The table lists change in volume per atom and distance to the site's neighbours for 14 point defects in crystals that contain aluminium, calculated with PET-OMat-S in UPET 0.3.1.

| crystal | crystal structure | defect | change in volume (%) | mean distance to neighbours (Å) |
|---|---|---|---|---|
| Al2PN | P3m1 | C-doped, cell of 36 atoms | -3.602 | 1.9496 |
| GaAlAs2 | R3m | Be-doped, cell of 28 atoms | -2.129 | 2.2974 |
| Nb2AlC | P6_3/mmc | Si-doped, cell of 32 atoms | -0.701 | 2.9777 |
| AlInO3 | R32 | Zn-doped, cell of 40 atoms | -0.645 | 2.2666 |
| Al2Ga3As3P2 | Imm2 | 6.67% Fe | -0.329 | 2.3640 |
| NbAl3 | I4/mmm | As-doped, cell of 36 atoms | 0.164 | 2.8428 |
| AlAs | wurtzite | Ge-doped, cell of 48 atoms | 0.227 | 2.5006 |
| Al2AsP | P-4m2 | Si-doped, cell of 32 atoms | 0.306 | 2.4254 |
| Al2Ga3Sb5 | Cm | 11.1% Mg | 0.916 | 2.7900 |
| TiTaAl6 | P4/mmm | Sn-doped, cell of 32 atoms | 1.419 | 2.8990 |
| AlN | zinc blende | 12.5% Zn | 2.030 | 2.0123 |
| ScAlInN3 | Cc | Sn-doped, cell of 36 atoms | 2.239 | 2.0711 |
| Al2CO | Ima2 | Cl-doped, cell of 32 atoms | 4.952 | 2.3803 |
| Al5GaN6 | P31m | 20% Cd | 8.194 | 2.2467 |

The change in volume per atom is largest for Al5GaN6 with 20% Cd at 8.194 % and smallest for C-doped Al2PN at -3.602 %. Knowing the change in volume per atom of an entry says little about its distance to the site's neighbours in this table. Averaged over the 3 crystals that contain phosphorus, the change in volume per atom is -1.208 %. The remaining entries average 1.515 %.